The minimum direct gap and ionisation energy given here for 9 films with (110) faces were calculated, with HSEsol as the method and VASP as the code. Before these calculations, the structures had been relaxed with r2SCAN.

```json
[
  {"crystal": "HfSi2C3(110)", "crystal structure": "Cmc2_1", "film": "9.9 Å", "minimum direct gap (eV)": 1.407, "ionisation energy (eV)": 4.088},
  {"crystal": "AlAs(110)", "crystal structure": "zinc blende", "film": "4.0 Å", "minimum direct gap (eV)": 2.902, "ionisation energy (eV)": 6.206},
  {"crystal": "SiGe(110)", "crystal structure": "zinc blende", "film": "7.9 Å, H-capped", "minimum direct gap (eV)": 1.828, "ionisation energy (eV)": 4.999},
  {"crystal": "InCuSe2(110)", "crystal structure": "I-42d", "film": "6.1 Å", "minimum direct gap (eV)": 1.924, "ionisation energy (eV)": 5.915},
  {"crystal": "BiVO4(110)", "crystal structure": "I4_1/amd", "film": "7.7 Å", "minimum direct gap (eV)": 3.348, "ionisation energy (eV)": 8.378},
  {"crystal": "PbO2(110)", "crystal structure": "rutile", "film": "10.6 Å", "minimum direct gap (eV)": 0.881, "ionisation energy (eV)": 8.096},
  {"crystal": "InAgSe2(110)", "crystal structure": "I-42d", "film": "4.3 Å", "minimum direct gap (eV)": 2.859, "ionisation energy (eV)": 6.582},
  {"crystal": "CdSiBi2(110)", "crystal structure": "I-42d", "film": "11.5 Å", "minimum direct gap (eV)": 0.655, "ionisation energy (eV)": 4.596},
  {"crystal": "ZnSnSb2(110)", "crystal structure": "I-42d", "film": "6.7 Å", "minimum direct gap (eV)": 0.729, "ionisation energy (eV)": 4.990}
]
```

The largest minimum direct gap belongs to BiVO4(110), at 3.348 eV. The smallest belongs to CdSiBi2(110), at 0.655 eV. The minimum direct gap and the ionisation energy broadly follow each other in this table: where one is larger, the other is mostly higher. Against the tendency, the ionisation energy of InCuSe2(110) is lower than that of PbO2(110) (5.915 eV against 8.096 eV), even though InCuSe2(110) has the larger minimum direct gap (1.924 eV against 0.881 eV).